For this exercise I calculated the net spin moment per atom, volume per atom and band gap on the k-point mesh of 11 crystals of three elements with PBE+U, running VASP, and collected the results in the table below. A gap below 0.1 eV counts as zero.

| crystal | structure | net moment per atom (μB) | volume per atom (Å³) | gap on the k-point mesh (eV) |
|---|---|---|---|---|
| Co2Sn3O8 | R-3m | 0.00 | 13.3 | 0.0 |
| Mn2Cd4O7 | Cmce | 0.00 | 12.9 | 0.8 |
| V7TlO12 | C2/m | 0.60 | 11.0 | 0.5 |
| KMn2F5 | Imma | 0.00 | 17.1 | 2.0 |
| VAg7O6 | R3 | 0.00 | 15.7 | 0.3 |
| BaMn3O6 | C2/m | 1.10 | 12.3 | 0.0 |
| V3InO7 | P2_1/m | 0.36 | 12.3 | 0.3 |
| FeSiO3 | C2/c | 0.80 | 11.7 | 2.9 |
| Li4VF8 | P2 | 0.08 | 11.9 | 2.1 |
| Fe6SiO8 | P6_3mc | 0.00 | 15.2 | 1.0 |
| SrV7O12 | R-3 | 0.65 | 11.0 | 0.7 |

- I find FeSiO3 and Li4VF8 nearly matched in volume per atom (11.7 Å³, 11.9 Å³), while their net spin moment per atom values (0.80 μB, 0.08 μB) are clearly different.
- A larger volume per atom tends to come with a smaller net spin moment per atom here, although the pattern is not strict.
- Compare BaMn3O6 with V7TlO12: with volume per atom values of 12.3 Å³ and 11.0 Å³, the volume per atom of BaMn3O6 is larger. Its net spin moment per atom, however, is larger, at 1.10 μB against 0.60 μB.